This table summarises the elastic constant C33, mean nearest-neighbour distance and elastic constant C13 of 6 crystals of space group I-42d. Each value comes from an optB88-vdW calculation run in CP2K 2026.2.

| crystal | C33 (GPa) | mean nearest-neighbour distance (Å) | C13 (GPa) |
|---|---|---|---|
| AgAsN2 | 138.5 | 1.981 | 99.79 |
| ZnGeP2 | 114.9 | 2.378 | 50.16 |
| CdGeAs2 | 67.2 | 2.549 | 40.36 |
| InCuTe2 | 57.5 | 2.692 | 35.57 |
| CdPbAs2 | 55.9 | 2.718 | 34.07 |
| AlGaBi2 | 55.1 | 2.794 | 26.68 |

The mean nearest-neighbour distance and the elastic constant C13 place the crystals in exactly opposite orders.